## Mean nearest-neighbour distance and surface energy across films with (111) faces that contain gold

For 6 films with (111) faces that contain gold, the mean nearest-neighbour distance and surface energy were calculated with MACE-MPA-0 using MACE, and the results are collected below.

| crystal | crystal structure | film | mean nearest-neighbour distance (Å) | surface energy (J/m²) |
|---|---|---|---|---|
| Co3Au(111) | Cu3Au type | 8.4 Å | 2.492 | 1.4 |
| AuPt3(111) | Cu3Au type | 9.3 Å | 2.799 | 1.3 |
| Cu3Au(111) | Cu3Au type | 10.9 Å | 2.631 | 1.0 |
| Al2Au(111) | antifluorite | 10.4 Å | 2.587 | 0.9 |
| Au(111) | fcc | 11.8 Å | 2.939 | 0.7 |
| AuBi2(111) | fluorite | 8.2 Å | 3.027 | 0.3 |

The mean nearest-neighbour distance ranges from 2.492 Å for Co3Au(111) up to 3.027 Å for AuBi2(111). Crystals with a higher surface energy mostly have a smaller mean nearest-neighbour distance. It does not hold for AuPt3(111) and Al2Au(111). Here the crystal with the higher surface energy, AuPt3(111) (1.3 J/m² against 0.9 J/m²), is also the one whose mean nearest-neighbour distance is larger (2.799 Å against 2.587 Å).